**Young's modulus and formation energy for a set of crystals of two elements**

The Young's modulus and formation energy listed here for 8 crystals of two elements are calculated values (optB88-vdW, CP2K).

```
crystal           Young's modulus (GPa)  formation energy (eV/atom)
HfS2 (CdI2 type)                     66                       -1.87
HfSe2 (P6_3/mmc)                     44                       -1.24
WSe2 (P6_3/mmc)                      80                       -0.54
InSe (P-6m2)                         34                       -0.53
TaAs (WC type)                      257                       -0.48
Si11Ge (Pmm2)                       153                        0.01
Ge3N4 (Fd-3m)                       365                        0.02
SiGe (P3m1)                         132                        0.04
```

The Young's modulus is highest for Ge3N4 (365 GPa) and lowest for InSe (34 GPa). Crystals with a higher formation energy tend to have a higher Young's modulus. Not every pair fits. Although the formation energy of InSe is higher than that of HfS2 (-0.53 eV/atom, -1.87 eV/atom), its Young's modulus, 34 GPa, is lower than the 66 GPa of HfS2. A further exception is SiGe compared with TaAs. The formation energy of SiGe (0.04 eV/atom) is higher than that of TaAs (-0.48 eV/atom), but its Young's modulus (132 GPa) is lower than that of TaAs (257 GPa).